**Band gap and mean nearest-neighbour distance for crystals of space group Cm**

This memo covers 13 crystals of space group Cm. Their band gap and mean nearest-neighbour distance were calculated with the unnamed plane-wave code using rVV10, and the results are tabulated below.

| crystal | band gap (eV) | mean nearest-neighbour distance (Å) |
|---|---|---|
| Al2B4AsN5 | 0.00 | 1.5680 |
| Al2B4SbN5 | 0.00 | 1.5909 |
| Si5Ge2C5 | 0.00 | 1.8516 |
| Mg3GeO4 | 2.02 | 2.0377 |
| Si2Te3S | 0.30 | 2.3705 |
| WGeSe2S2 | 0.00 | 2.4274 |
| Ga2Se3S2 | 0.87 | 2.4317 |
| VPtSnS6 | 0.00 | 2.4385 |
| NbW2S6 | 0.00 | 2.4446 |
| HfVPd3Se10 | 0.00 | 2.5486 |
| TaMo3Se8 | 0.00 | 2.5763 |
| Ge5Sn2PbTe2Se6 | 0.67 | 2.6979 |
| HfVPd3Te10 | 0.00 | 2.7560 |

The mean nearest-neighbour distance ranges from 1.5680 Å for Al2B4AsN5 to 2.7560 Å for HfVPd3Te10. The band gap and the mean nearest-neighbour distance do not appear to be related in any consistent way here.

These results say nothing about whether every crystal listed can be synthesised. Some are known only from calculation.